**Mean nearest-neighbour distance, Poisson's ratio and longitudinal speed of sound of crystals that contain nitrogen**

We calculated the mean nearest-neighbour distance, Poisson's ratio and longitudinal speed of sound of 10 crystals that contain nitrogen. The method was SevenNet-0. The calculations ran in SevenNet 0.13.0.

<table>
<tr><th>crystal</th><th>structure</th><th>mean nearest-neighbour distance (Å)</th><th>Poisson's ratio</th><th>longitudinal speed of sound (km/s)</th></tr>
<tr><td>HfVN2</td><td>Pmmm</td><td>2.149</td><td>0.406</td><td>5.979</td></tr>
<tr><td>ZrHf5N2</td><td>C2</td><td>2.245</td><td>0.389</td><td>4.220</td></tr>
<tr><td>Y3Al2InN6</td><td>P3m1</td><td>2.078</td><td>0.364</td><td>6.108</td></tr>
<tr><td>ZrHf3N4</td><td>Cmmm</td><td>2.261</td><td>0.347</td><td>5.780</td></tr>
<tr><td>ScInN2</td><td>Pmn2_1</td><td>2.127</td><td>0.341</td><td>6.121</td></tr>
<tr><td>Hf5GeN8</td><td>Pm</td><td>2.007</td><td>0.340</td><td>4.614</td></tr>
<tr><td>AlB4As4N</td><td>R3m</td><td>1.951</td><td>0.310</td><td>6.627</td></tr>
<tr><td>TiTaNbN3</td><td>Amm2</td><td>2.206</td><td>0.298</td><td>7.349</td></tr>
<tr><td>ZrHfCN</td><td>P4/mmm</td><td>2.317</td><td>0.283</td><td>6.543</td></tr>
<tr><td>Sc6GaInN8</td><td>C2/m</td><td>2.218</td><td>0.275</td><td>8.081</td></tr>
</table>

The Poisson's ratio ranges from 0.275 for Sc6GaInN8 to 0.406 for HfVN2. Crystals with a higher Poisson's ratio mostly have a lower longitudinal speed of sound. An exception is Y3Al2InN6. Its Poisson's ratio of 0.364 is higher than the 0.340 of Hf5GeN8. Its longitudinal speed of sound of 6.108 km/s is higher than the 4.614 km/s of Hf5GeN8.